A table of density of states near the Fermi level and Fermi velocity for crystals that contain germanium

Using GPAW with r2SCAN, I calculated the density of states near the Fermi level and Fermi velocity of 6 crystals that contain germanium, and these are the values. All structures come from an earlier relaxation with rev-vdW-DF2. Unlike the other columns, the mean atomic mass follows directly from the formula.

<table>
<tr><th>crystal</th><th>mean atomic mass (u)</th><th>DOS within 0.2 eV of the Fermi level (states/eV per atom)</th><th>mean Fermi velocity (×10⁵ m/s)</th></tr>
<tr><td>SiGe2C (P3m1)</td><td>46.3</td><td>0.378</td><td>6.869</td></tr>
<tr><td>TaGeSnC (P3m1)</td><td>96.1</td><td>0.461</td><td>6.583</td></tr>
<tr><td>VGeSnC (P3m1)</td><td>63.6</td><td>0.475</td><td>6.144</td></tr>
<tr><td>GePbC2 (P3m1)</td><td>76.0</td><td>0.242</td><td>5.362</td></tr>
<tr><td>WGe2 (I4/mmm)</td><td>109.7</td><td>0.226</td><td>4.694</td></tr>
<tr><td>GeSe2 (CdI2 type)</td><td>76.9</td><td>0.179</td><td>3.010</td></tr>
</table>

The Fermi velocity ranges from 3.010 ×10⁵ m/s for GeSe2 to 6.869 ×10⁵ m/s for SiGe2C. Crystals with a higher density of states near the Fermi level mostly have a higher Fermi velocity as well. One exception is VGeSnC: its density of states near the Fermi level is higher than that of SiGe2C (0.475 states/eV per atom against 0.378 states/eV per atom), yet its Fermi velocity is lower (6.144 ×10⁵ m/s against 6.869 ×10⁵ m/s).